## Comparing crystals of space group R3 by band gap, mean nearest-neighbour distance and formation energy

Here we collect 10 crystals of space group R3 and their band gap, mean nearest-neighbour distance and formation energy. Every value was calculated with PBE, using VASP 6.6.1.

| crystal | band gap (eV) | mean nearest-neighbour distance (Å) | formation energy (eV/atom) |
|---|---|---|---|
| Ti2RuBiO6 | 0.0 | 2.0296 | -1.8990 |
| Al4Co3Ni | 0.0 | 2.3942 | -0.4792 |
| TaV2MoS6 | 0.0 | 2.3950 | -0.8405 |
| FeRuBi2O6 | 0.0 | 2.0880 | -1.0644 |
| Ga4Ni3Pt | 0.0 | 2.4491 | -0.4577 |
| Fe4TeS7 | 0.2 | 2.2598 | -0.3833 |
| MgTeO | 0.4 | 2.1248 | -1.2499 |
| ScFeBi2O6 | 1.0 | 2.0712 | -1.7719 |
| LiSn2SbO6 | 1.4 | 2.0936 | -1.5314 |
| HfZnCdGeO6 | 2.3 | 1.9854 | -1.9876 |

On the whole, the formation energy and the mean nearest-neighbour distance go up together: a higher formation energy tends to come with a larger mean nearest-neighbour distance. The trend breaks for Fe4TeS7 and TaV2MoS6. Fe4TeS7 has a formation energy of -0.3833 eV/atom and TaV2MoS6 one of -0.8405 eV/atom, yet the mean nearest-neighbour distance is 2.2598 Å for Fe4TeS7 and 2.3950 Å for TaV2MoS6, so smaller for Fe4TeS7. In terms of formation energy, HfZnCdGeO6 sits at the low end with -1.9876 eV/atom and Fe4TeS7 at the high end with -0.3833 eV/atom. The 6 crystals that contain oxygen have a mean formation energy of -1.5840 eV/atom, the others one of -0.5402 eV/atom.

The band gaps from PBE typically fall short of the measured ones.